### Distance to the site's neighbours and maximum gap near the Fermi level of phosphorus-doped crystals

Calculated values of the distance to the site's neighbours and maximum gap near the Fermi level are reported for 15 phosphorus-doped crystals. All calculations were performed with VASP 6.6.1 at the PBE level.

\begin{tabular}{lrrrr}
\hline
crystal & crystal structure & defect & mean distance to neighbours (Å) & max. gap near the Fermi level (eV) \\
\hline
MgAs2H4O8 & P-1 & P-doped, cell of 30 atoms & 1.5532 & 3.6 \\
Nb2O5 & C2/c & P-doped, cell of 28 atoms & 1.6618 & 1.0 \\
SiO2 & C2/c & P-doped, cell of 24 atoms & 2.1981 & 2.0 \\
Si5GeC6 & P3m1 & P-doped, cell of 48 atoms & 2.1988 & 1.1 \\
AlGa2N3 & P3m1 & P-doped, cell of 36 atoms & 2.2510 & 1.8 \\
Se & P3\_121 & P-doped, cell of 27 atoms & 2.3486 & 0.5 \\
Si9Ge & R3m & P-doped, cell of 30 atoms & 2.3558 & 0.5 \\
TiSiC2 & P3m1 & P-doped, cell of 48 atoms & 2.3968 & 0.3 \\
Si11Sn & Cm & P-doped, cell of 36 atoms & 2.4470 & 0.5 \\
Al3SbAs2 & P3m1 & P-doped, cell of 24 atoms & 2.4475 & 0.6 \\
Al2SbAs & P3m1 & P-doped, cell of 36 atoms & 2.4590 & 0.2 \\
Cd2TeS & P-4m2 & P-doped, cell of 32 atoms & 2.5292 & 0.5 \\
Hf3Se2S4 & – & P-doped, sheet, cell of 27 atoms & 2.5411 & 0.8 \\
Cd4TeSe3 & P3m1 & P-doped, +2.4\% biaxial strain in the (0001) plane, cell of 32 atoms & 2.5645 & 0.4 \\
Li3SbTe4 & P-43m & P-doped, cell of 32 atoms & 2.6086 & 0.5 \\
\hline
\end{tabular}

A larger distance to the site's neighbours is generally accompanied by a smaller maximum gap near the Fermi level, although the trend is not strict. An exception is provided by P-doped Hf3Se2S4 and P-doped TiSiC2: P-doped Hf3Se2S4 has the larger distance to the site's neighbours (2.5411 Å against 2.3968 Å), yet its maximum gap near the Fermi level is larger (0.8 eV against 0.3 eV). Among the crystals listed, P-doped MgAs2H4O8 exhibits the largest maximum gap near the Fermi level, at 3.6 eV, while P-doped Al2SbAs exhibits the smallest, at 0.2 eV. For the 3 crystals that contain oxygen, the maximum gap near the Fermi level averages 2.2 eV, against 0.6 eV for all other entries.